## Calculated values of outward shift of the neighbours and defect formation energy for point defects in crystals that contain silicon

Using MACE, MACE-MPA-0 calculations were carried out for 9 point defects in crystals that contain silicon. The table holds their calculated outward shift of the neighbours and defect formation energy.

| crystal | crystal structure | defect | mean outward shift of neighbours (Å) | defect formation energy (eV) |
|---|---|---|---|---|
| ZnSiO3 | C2/m | Zn-on-Si antisite, cell of 30 atoms | 0.26 | 7.08 |
| NiPdSi | P-62m | Pd-on-Si antisite (next to 3 Ni and 6 Pd), cell of 27 atoms | 0.14 | 1.70 |
| WSiGe | I4mm | Ge-on-W antisite, cell of 27 atoms | 0.08 | 3.07 |
| Si5Ge2 | Cm | Ge-on-Si antisite (site 2 of 10), cell of 42 atoms | 0.03 | 0.02 |
| VCoSi | half-Heusler | V-on-Si antisite, cell of 24 atoms | 0.02 | 3.10 |
| Si5GeSn2 | R3m | Si-on-Ge antisite, cell of 32 atoms | -0.03 | 0.04 |
| CoNi3Si8 | Pmmm | Ni vacancy (site 2 of 2), cell of 23 atoms | -0.14 | 2.13 |
| SiO2 | C2 | O vacancy (site 5 of 8), cell of 23 atoms | -0.29 | 6.20 |
| Si2Ge | P3m1 | Ge vacancy (next to 4 Si), cell of 35 atoms | -0.62 | 1.62 |

Across the entries, the defect formation energy and the outward shift of the neighbours varied without a clear pattern between them.

The defect energies assumed neutral defects and exchange of atoms with the pure elements.